The table lists the shear modulus, bulk modulus, maximum zone-centre phonon frequency without LO shift and minimum optical phonon frequency of 13 crystals of space group Amm2 that contain boron. All values were calculated with MACE-MPA-0 in MACE.

```
crystal     shear modulus (GPa)  bulk modulus (GPa)  max. phonon at Γ, no LO shift (cm⁻¹)  min. optical phonon at Γ (cm⁻¹)
Al3BSb2As2                26.21                  62                                 386.7                               44
Ta3B2C                   100.15                 215                                 798.3                               92
MnFe3Ni2B6               141.77                 218                                 714.9                              150
ScGaB2N4                  60.95                 224                                 823.9                              144
FeNiB                    110.87                 225                                 514.7                              114
VMnB2                    172.99                 232                                 703.9                              189
CrFe2B3                  178.01                 233                                 774.0                              156
CrNi2B3                  120.92                 237                                 708.6                              126
Fe3CoNi2B6               135.58                 244                                 717.3                              145
FeCoB2                   150.62                 245                                 716.6                              221
ScNb2VB4                 145.79                 248                                 735.5                              179
Fe3Ni2IrB6               106.95                 257                                 723.2                               86
Mn3W3B4                  158.30                 274                                 663.9                              111
```

Of all crystals here, CrFe2B3 has the highest shear modulus, with 178.01 GPa. At the other end is Al3BSb2As2, with 26.21 GPa. There is a trend between the minimum optical phonon frequency and the shear modulus. Crystals with a higher minimum optical phonon frequency mostly show a higher shear modulus. Fe3CoNi2B6 and Mn3W3B4 break the pattern. The minimum optical phonon frequency is 145 cm⁻¹ for Fe3CoNi2B6 and 111 cm⁻¹ for Mn3W3B4. The shear modulus is 135.58 GPa for Fe3CoNi2B6 and 158.30 GPa for Mn3W3B4, so that of Fe3CoNi2B6 is lower. FeCoB2 and CrFe2B3 are another exception. FeCoB2 has the higher minimum optical phonon frequency, with 221 cm⁻¹ against 156 cm⁻¹. Yet its shear modulus is lower than that of CrFe2B3, with 150.62 GPa against 178.01 GPa. Compare ScGaB2N4 and Fe3CoNi2B6. Their minimum optical phonon frequency is almost equal, at 144 cm⁻¹ and 145 cm⁻¹. Their shear modulus differs, at 60.95 GPa and 135.58 GPa.